Crystals that contain indium: computed maximum zone-centre phonon frequency without LO shift, transverse speed of sound and minimum optical phonon frequency

Here are 11 crystals that contain indium. For each one we give the maximum zone-centre phonon frequency without LO shift, transverse speed of sound and minimum optical phonon frequency, calculated with r2SCAN+D3(BJ) in VASP 6.6.1.

```
crystal      structure  max. phonon at Γ, no LO shift (cm⁻¹)  transverse speed of sound (km/s)  min. optical phonon at Γ (cm⁻¹)
Al3InSb2As2       Amm2                                 351.5                             2.746                             42.1
InBN2            P-4m2                                 899.6                             4.244                            249.7
AlGaIn2Sb4        Pmm2                                 308.9                             2.254                             42.0
AlGaInSb3         P3m1                                 322.1                             2.271                             16.2
In3As2P           Imm2                                 315.6                             2.403                             54.7
InAs          wurtzite                                 216.3                             2.256                             40.6
GaInSb2           P3m1                                 211.5                             2.141                             29.2
In3Sb2P           Imm2                                 308.9                             2.175                             43.9
In3SbAsP          Imm2                                 293.9                             2.253                             39.1
AlGaInAs3         P3m1                                 372.8                             2.813                             47.0
AlGaIn2Sb4        P3m1                                 316.9                             2.218                             28.1
```

The transverse speed of sound spans a range from 2.141 km/s for GaInSb2 to 4.244 km/s for InBN2. Crystals with a higher maximum zone-centre phonon frequency without LO shift tend to have a higher transverse speed of sound as well. Take AlGaIn2Sb4 (P3m1) and InAs. The maximum zone-centre phonon frequency without LO shift of AlGaIn2Sb4 (P3m1) is higher, 316.9 cm⁻¹ against 216.3 cm⁻¹. But its transverse speed of sound is lower, 2.218 km/s against 2.256 km/s. The 7 crystals that contain antimony have a mean transverse speed of sound of 2.294 km/s. For the others the mean is 2.929 km/s. These results say nothing about whether each crystal can be made. Some of them exist only on paper.